Here I report calculated maximum atomic spin moment and density of states near the Fermi level for 9 point defects in crystals that contain tungsten. All values come from LDA calculations carried out in VASP. Before these calculations, I relaxed the crystal structures with a different method, PBE+D3(BJ).

```
crystal,crystal structure,defect,max. spin moment of an atom (μB),DOS within 0.4 eV of the Fermi level (states/eV per atom)
VWMo2S8,Pmm2,"Mo vacancy (site 2 of 2), cell of 23 atoms",0.001,0.612
VWS4,P-6m2,"S vacancy (next to 3 V), cell of 23 atoms",0.000,0.252
Nb2W2Se3S5,P3m1,25% V,0.546,0.452
NbVW2S8,Pmm2,"V-on-W antisite (site 2 of 2), cell of 24 atoms",0.000,0.508
NbWSe2S2,P3m1,"Cr-doped, cell of 24 atoms",0.008,0.361
NbWS4,P-6m2,"V-doped, cell of 24 atoms",0.001,0.375
VWTe2S2,P3m1,"Bi-doped, cell of 24 atoms",0.755,0.449
TiWTe2S2,P-6m2,25% Cl,0.631,0.503
VWSeS3,P3m1,"Te-doped, cell of 24 atoms",0.485,0.390
```

The Mo vacancy in VWMo2S8 shows the highest density of states near the Fermi level in the table, 0.612 states/eV per atom, while the S vacancy in VWS4 shows the lowest, 0.252 states/eV per atom. I find no clear relation between the maximum atomic spin moment and the density of states near the Fermi level in this set.